For 9 crystals that contain zinc, the band gap and effective electron mass were obtained from LDA calculations in VASP 6.6.1 and are collected in the following table. The crystal structures had been relaxed beforehand with r2SCAN. No calculation is involved in the mean atomic mass, which is fixed by the formula of each compound.

| crystal | structure | band gap (eV) | mean atomic mass (u) | electron mass (mₑ) |
|---|---|---|---|---|
| ZnCO3 | R-3c | 3.575 | 25 | 0.7 |
| Ba2ZnGe2O7 | P-42_1m | 3.115 | 50 | 0.4 |
| HfZnGa2N4 | I-42m | 2.199 | 55 | 0.4 |
| Zn2SiSnO6 | R3 | 2.170 | 37 | 0.3 |
| Zn3SiGe2C3S3 | P31c | 1.373 | 42 | 0.3 |
| ZnSiN2 | R3m | 0.846 | 30 | 0.2 |
| ZnGa2SnN4 | I-42m | 0.747 | 47 | 0.1 |
| Zn2AlAuTe4 | I-42m | 0.583 | 108 | 0.1 |
| Zn4Te2SeS | P3m1 | 0.307 | 78 | 0.1 |

The largest band gap in the table is found for ZnCO3 (3.575 eV), and the smallest for Zn4Te2SeS (0.307 eV). Crystals with a larger band gap tend to have a larger effective electron mass as well. The mean band gap amounts to 2.953 eV for the 3 crystals that contain oxygen and to 1.009 eV for the others. With LDA, the calculated band gaps typically fall short of those obtained by measurement.